We calculate the density and volume per atom of 16 crystals that contain hydrogen with PBEsol in VASP and collect the values in the table below. Unlike the other columns, the mean atomic mass follows directly from the formula.

```
crystal            density (g/cm³)  mean atomic mass (u)  volume per atom (Å³)
TmH (rock salt)               10.0                  85.0                  14.1
HgH2 (I4_1/amd)                8.5                  67.5                  13.3
CsH (rock salt)                3.6                  67.0                  30.8
HfH3 (Cu3Au type)             10.6                  45.4                   7.1
CdH2 (I4_1/amd)                4.9                  38.1                  12.8
ScTlH6 (R-3m)                  6.2                  31.9                   8.5
NiH (rock salt)                8.0                  29.9                   6.2
LuMgH5 (P4/mmm)                5.9                  29.2                   8.2
MgAgH3 (Cmcm)                  4.7                  27.0                   9.6
TiH (zinc blende)              4.1                  24.4                   9.9
ZrH3 (Cu3Au type)              5.3                  23.6                   7.4
HCl (Imm2)                     1.5                  18.2                  20.3
NiH3 (P6_3/mmc)                3.9                  15.4                   6.5
KAsH6 (R-3m)                   2.2                  15.0                  11.4
H4NF (P6_3mc)                  1.0                   6.2                   9.9
LiH (P1)                       0.7                   4.0                   9.1
```

Of all entries, HfH3 reaches the highest density (10.6 g/cm³), while LiH stays at the lowest (0.7 g/cm³). A higher mean atomic mass tends to go with a higher density.

Compare CsH with LuMgH5: CsH has the higher mean atomic mass (67.0 u versus 29.2 u) but the lower density (3.6 g/cm³ versus 5.9 g/cm³). CsH has heavier atoms than LuMgH5, yet it is less dense. The reason is the larger volume per atom of CsH, 30.8 Å³ compared with 8.2 Å³, and density is mass per volume.